### Phosphorus-doped crystals that contain oxygen: maximum atomic spin moment, distance to the site's neighbours and change in volume per atom

Listed below are 9 phosphorus-doped crystals that contain oxygen. Their maximum atomic spin moment, distance to the site's neighbours and change in volume per atom were calculated in the unnamed plane-wave code with PBE.

| crystal | crystal structure | defect | max. spin moment of an atom (μB) | mean distance to neighbours (Å) | change in volume (%) |
|---|---|---|---|---|---|
| SnSiO4 | C222_1 | P-doped, cell of 24 atoms | 0.37 | 2.257 | 5.0 |
| LaCuO2 | R-3m | P-doped, cell of 32 atoms | 0.19 | 2.122 | 0.8 |
| SiO2 | rutile | P-doped, +1% biaxial strain in the (001) plane, cell of 24 atoms | 0.30 | 2.049 | 4.1 |
| ScInSiGeO7 | P1 | P-doped, cell of 33 atoms | 0.33 | 2.245 | 4.9 |
| PbTiO3 | Cmm2 | P-doped, −2.4% biaxial strain in the (110) plane, cell of 40 atoms | 0.29 | 2.374 | 2.5 |
| Al2O3 | R-3c | P-doped, cell of 40 atoms | 0.30 | 2.209 | 5.0 |
| ZrHfTi2O8 | Pmm2 | P-doped, cell of 24 atoms | 0.45 | 2.704 | 15.4 |
| YInO3 | R32 | P-doped, cell of 30 atoms | 0.44 | 2.792 | 6.1 |
| Zn3CdO4 | P3m1 | P-doped, cell of 48 atoms | 0.27 | 2.305 | 2.4 |

Of all entries, P-doped ZrHfTi2O8 has the largest maximum atomic spin moment and P-doped LaCuO2 the smallest maximum atomic spin moment, with 0.45 μB and 0.19 μB. On the whole, the larger the maximum atomic spin moment, the larger the change in volume per atom. P-doped ScInSiGeO7 and P-doped Al2O3 go against this. P-doped ScInSiGeO7 has the larger maximum atomic spin moment (0.33 μB against 0.30 μB) but a smaller change in volume per atom (4.9 % against 5.0 %).